The data set covers 11 films with (001) faces. For each of them the ionisation energy, minimum direct gap, electron affinity and mean nearest-neighbour distance were calculated in GPAW 26.7.0 with PBE, and the results are listed in the table.

```json
[
  {"crystal": "BaI2(001)", "crystal structure": "Pnma", "film": "21.7 Å", "ionisation energy (eV)": 5.809, "minimum direct gap (eV)": 3.6, "electron affinity (eV)": 2.3, "mean nearest-neighbour distance (Å)": 3.508},
  {"crystal": "TiO2(001)", "crystal structure": "C2/m", "film": "6.3 Å", "ionisation energy (eV)": 6.881, "minimum direct gap (eV)": 2.8, "electron affinity (eV)": 4.4, "mean nearest-neighbour distance (Å)": 1.870},
  {"crystal": "TlBr(001)", "crystal structure": "rock salt", "film": "6.8 Å", "ionisation energy (eV)": 5.498, "minimum direct gap (eV)": 3.0, "electron affinity (eV)": 2.5, "mean nearest-neighbour distance (Å)": 3.116},
  {"crystal": "MgTi2O5(001)", "crystal structure": "Cmcm", "film": "5.1 Å", "ionisation energy (eV)": 6.019, "minimum direct gap (eV)": 3.1, "electron affinity (eV)": 3.3, "mean nearest-neighbour distance (Å)": 1.826},
  {"crystal": "CsGaS2(001)", "crystal structure": "C2/c", "film": "5.5 Å", "ionisation energy (eV)": 4.971, "minimum direct gap (eV)": 2.8, "electron affinity (eV)": 2.2, "mean nearest-neighbour distance (Å)": 2.557},
  {"crystal": "BaSe(001)", "crystal structure": "rock salt", "film": "16.7 Å", "ionisation energy (eV)": 4.250, "minimum direct gap (eV)": 1.9, "electron affinity (eV)": 2.3, "mean nearest-neighbour distance (Å)": 3.289},
  {"crystal": "Na2SO4(001)", "crystal structure": "Fddd", "film": "12.5 Å", "ionisation energy (eV)": 6.980, "minimum direct gap (eV)": 4.7, "electron affinity (eV)": 2.3, "mean nearest-neighbour distance (Å)": 1.747},
  {"crystal": "Mg2ZnO3(001)", "crystal structure": "–", "film": "9 Å, Mg at the surface", "ionisation energy (eV)": 4.379, "minimum direct gap (eV)": 1.3, "electron affinity (eV)": 3.0, "mean nearest-neighbour distance (Å)": 2.049},
  {"crystal": "AgCl(001)", "crystal structure": "rock salt", "film": "16.8 Å", "ionisation energy (eV)": 5.547, "minimum direct gap (eV)": 2.2, "electron affinity (eV)": 4.5, "mean nearest-neighbour distance (Å)": 2.788},
  {"crystal": "RbI(001)", "crystal structure": "–", "film": "8 Å, Rb at the surface", "ionisation energy (eV)": 5.617, "minimum direct gap (eV)": 3.8, "electron affinity (eV)": 1.8, "mean nearest-neighbour distance (Å)": 3.662},
  {"crystal": "Al2O3(001)", "crystal structure": "C2/m", "film": "5.5 Å", "ionisation energy (eV)": 6.556, "minimum direct gap (eV)": 2.9, "electron affinity (eV)": 3.6, "mean nearest-neighbour distance (Å)": 1.769}
]
```

Among the crystals listed, the largest minimum direct gap belongs to Na2SO4(001) (4.7 eV) and the smallest minimum direct gap to Mg2ZnO3(001) (1.3 eV). In general, the minimum direct gap follows the ionisation energy: where the ionisation energy is higher, the minimum direct gap is usually larger too.

One departure from this trend is TiO2(001): its ionisation energy of 6.881 eV is higher than that of RbI(001) (5.617 eV), yet its minimum direct gap, 2.8 eV, is smaller than the 3.8 eV of RbI(001). A close match in ionisation energy does not imply a close match in minimum direct gap, as the comparison of TiO2(001) and Na2SO4(001) shows: their ionisation energies are 6.881 eV and 6.980 eV, their minimum direct gaps 2.8 eV and 4.7 eV.